**Exercise: mean nearest-neighbour distance and surface energy for a set of films with (11-20) faces**

Using VASP 6.6.1 with PBE, the mean nearest-neighbour distance and surface energy were calculated for each of 10 films with (11-20) faces, and the table records the results.

```
crystal,crystal structure,film,mean nearest-neighbour distance (Å),surface energy (J/m²)
ZnSiP2(11-20),P3m1,3.8 Å,2.1996,0.386
Li2Zn(11-20),R3m,10.0 Å,2.6322,0.410
Li2ZnCdP2(11-20),R3m,6.3 Å,2.4844,0.571
Ga4As3P(11-20),R3m,10.1 Å,2.4313,0.589
InNiCu(11-20),P3m1,8.7 Å,2.5643,0.949
AlB2P3(11-20),P3m1,5.1 Å,2.0069,1.021
Zr(11-20),hcp,6.5 Å,3.0521,1.663
SiC3(11-20),R3m,7.1 Å,1.5892,2.051
CoRh(11-20),WC type,5.3 Å,2.4691,2.300
FeCo(11-20),R-3m,3.8 Å,2.3703,2.313
```

In this set, the surface energy ranged from 0.386 J/m² for ZnSiP2(11-20) to 2.313 J/m² for FeCo(11-20). Sorting the crystals by mean nearest-neighbour distance left their surface energy values in no recognisable order. The crystals Ga4As3P(11-20) and CoRh(11-20) had nearly the same mean nearest-neighbour distance, 2.4313 Å and 2.4691 Å, but clearly different surface energies, 0.589 J/m² and 2.300 J/m². Taking only the 3 crystals that contain zinc, we obtained a mean surface energy of 0.456 J/m², compared with 1.555 J/m² for all others.